### Calculated volume per atom, formation energy and net spin moment per atom of crystals of three elements

This table collects calculated volume per atom, formation energy and net spin moment per atom for 11 crystals of three elements. The calculations were carried out in VASP with PBE. Unlike the other columns, the mean atomic mass comes straight from the formula rather than from the calculations.

| crystal | structure | volume per atom (Å³) | formation energy (eV/atom) | mean atomic mass (u) | net moment per atom (μB) |
|---|---|---|---|---|---|
| Mn2CdTe3 | P-3m1 | 25.6 | -0.163 | 100.8 | 0.0 |
| Sr2NiGe3 | Pnnm | 24.4 | -0.459 | 75.3 | 0.0 |
| CoNiSb6 | C2/m | 24.2 | -0.163 | 106.0 | 0.0 |
| Mg4CoCu | P6_222 | 17.7 | -0.022 | 36.6 | 0.1 |
| YNiP | P6_3/mmc | 16.9 | -1.245 | 59.5 | 0.0 |
| Mg2In7Co11 | P2/m | 15.8 | 0.128 | 75.0 | 0.7 |
| TaMn2Si2 | Pbcm | 12.9 | -0.483 | 69.4 | 0.0 |
| MgCuO2 | P3m1 | 12.0 | -1.526 | 30.0 | 0.2 |
| ZnFe5O8 | F-43m | 10.8 | -1.257 | 33.8 | 1.0 |
| Mn22WB6 | F-43m | 10.1 | -0.223 | 50.3 | 0.6 |
| MgNi3B2 | P6_422 | 10.0 | -0.385 | 37.0 | 0.0 |

Looking at the volume per atom, the two ends of the range are Mn2CdTe3 at 25.6 Å³ and MgNi3B2 at 10.0 Å³. Crystals whose mean atomic mass is higher mostly turn out to have a larger volume per atom as well. One exception concerns TaMn2Si2 and Mg4CoCu. The mean atomic mass is higher for TaMn2Si2 (69.4 u) than for Mg4CoCu (36.6 u), while the volume per atom of TaMn2Si2, at 12.9 Å³, is smaller than that of Mg4CoCu, at 17.7 Å³. Mg4CoCu (mean atomic mass 36.6 u) and MgNi3B2 (mean atomic mass 37.0 u) are nearly identical in mean atomic mass but not in volume per atom, which is 17.7 Å³ and 10.0 Å³ respectively.